The table gives calculated interlayer binding energy, band gap and mean nearest-neighbour distance for 7 sheets that contain selenium. The calculations were done in GPAW 26.7.0 at the PBE+D3(BJ) level.

```
crystal	form	binding energy of the two layers (J/m²)	band gap (eV)	mean nearest-neighbour distance (Å)
WSeS	parallel, Se over a hollow	0.55	1.065	2.454
MoSe2	parallel, Se over a hollow	0.54	1.087	2.527
Al2TeSe	turned 180°, Se over a hollow	0.28	1.397	2.550
VTeSe	parallel, Se over Te	0.38	0.000	2.553
SnSeS	turned 180°, S over Se	0.19	0.566	2.636
NbTeSe	parallel, Se over Te	0.40	0.000	2.658
ZrTeSe	turned 180°, Se over Te	0.31	0.000	2.748
```

We split the table into the 4 crystals that contain tellurium and the others. The mean band gap is 0.349 eV for the first group and 0.906 eV for the second. When we compare the band gap with the mean nearest-neighbour distance, we see that a larger band gap usually comes with a smaller mean nearest-neighbour distance. This does not hold for Al2TeSe and WSeS, though: the band gap of Al2TeSe is larger (1.397 eV compared with 1.065 eV), yet its mean nearest-neighbour distance is larger than that of WSeS (2.550 Å compared with 2.454 Å).